## Data on crystals of space group P2/m: longitudinal speed of sound and band gap

The table below lists the longitudinal speed of sound and band gap of 6 crystals of space group P2/m, all calculated with PBE in Quantum ESPRESSO 7.5.

| crystal | longitudinal speed of sound (km/s) | band gap (eV) |
|---|---|---|
| NaLiSc2F8 | 5.32 | 5.97 |
| LaSc2AlN4 | 7.43 | 0.36 |
| YSc2AlN4 | 8.74 | 0.33 |
| Al2CuAg | 4.78 | 0.00 |
| Al2CuPt | 4.90 | 0.00 |
| Al2CuAu | 4.11 | 0.00 |

In general, a larger band gap goes along with a higher longitudinal speed of sound in this set. This is not without exceptions. NaLiSc2F8, whose band gap of 5.97 eV is larger than that of YSc2AlN4 (0.33 eV), has a longitudinal speed of sound of 5.32 km/s, which is lower than the 8.74 km/s of YSc2AlN4.